Rubidium vacancies: calculated outward shift of the neighbours, maximum shift of a host atom and maximum gap near the Fermi level

The values in the table were obtained from PBE calculations in GPAW 26.7.0 and cover the outward shift of the neighbours, maximum shift of a host atom and maximum gap near the Fermi level of 7 rubidium vacancies.

```
crystal     crystal structure                                      defect  mean outward shift of neighbours (Å)  max. shift of a host atom (Å)  max. gap near the Fermi level (eV)
CsRbGa2S4                  C2                Rb vacancy, cell of 31 atoms                                  0.14                          0.335                               3.047
CsRbI2                   R-3m                Rb vacancy, cell of 27 atoms                                  0.26                          0.276                               3.906
Rb2CaSnCl6                 R3  Rb vacancy (site 1 of 2), cell of 29 atoms                                  0.12                          0.266                               3.078
Rb2S             antifluorite                Rb vacancy, cell of 23 atoms                                  0.14                          0.224                               2.054
Rb3NbO8                 I-42m  Rb vacancy (8-fold site), cell of 23 atoms                                  0.06                          0.213                               2.630
RbYS2                    R-3m                Rb vacancy, cell of 27 atoms                                  0.03                          0.124                               2.510
CsRbZrCl6               F-43m                Rb vacancy, cell of 35 atoms                                  0.09                          0.097                               3.653
```

The Rb vacancy in CsRbI2 gave the largest outward shift of the neighbours of all the crystals listed (0.26 Å), and the Rb vacancy in RbYS2 gave the smallest outward shift of the neighbours (0.03 Å). Crystals with a larger maximum shift of a host atom mostly had a larger outward shift of the neighbours as well.

The tendency did not hold for the Rb vacancy in CsRbGa2S4 and the Rb vacancy in CsRbI2. Although the maximum shift of a host atom of the Rb vacancy in CsRbGa2S4 was larger (0.335 Å, compared with 0.276 Å), its outward shift of the neighbours came out smaller (0.14 Å, compared with 0.26 Å). The 3 crystals that contain caesium had a mean outward shift of the neighbours of 0.16 Å, against 0.09 Å for the remaining crystals.